The volume per atom, Poisson's ratio and transverse speed of sound of crystals that contain silicon

Using SevenNet 0.13.0 with SevenNet-0, the volume per atom, Poisson's ratio and transverse speed of sound were calculated for each of 10 crystals that contain silicon, and the table records the results.

```
crystal               volume per atom (Å³)  Poisson's ratio  transverse speed of sound (km/s)
Zr3Ni2PdSi3 (P3m1)                    17.8            0.428                               1.8
Th2SiGeTe2 (P4/mmm)                   27.1            0.324                               1.9
Pd2Si (antifluorite)                  15.8            0.378                               2.3
WSiC2 (Cm)                            11.5            0.403                               2.5
HfTaSiC (R3m)                         14.8            0.324                               2.5
ZnSiO3 (Ibam)                         14.4            0.389                               3.0
LuYSi2O7 (C2)                         13.1            0.315                               3.5
SiO2 (P6_222)                         14.0            0.384                               3.7
MgZnSi4O10 (Amm2)                      9.8            0.282                               4.5
Si2GeSnO8 (Pmmm)                       9.6            0.275                               4.8
```

The volume per atom was largest for Th2SiGeTe2 and smallest for Si2GeSnO8, with values of 27.1 Å³ and 9.6 Å³. As a rule, though not without exceptions, the crystals with the larger volume per atom were those with the lower transverse speed of sound. This did not hold for SiO2 and WSiC2. Although the volume per atom was larger for SiO2 (14.0 Å³) than for WSiC2 (11.5 Å³), the transverse speed of sound of SiO2 (3.7 km/s) was higher than that of WSiC2 (2.5 km/s). The 5 crystals that contain oxygen had a mean volume per atom of 12.2 Å³, against 17.4 Å³ for the rest.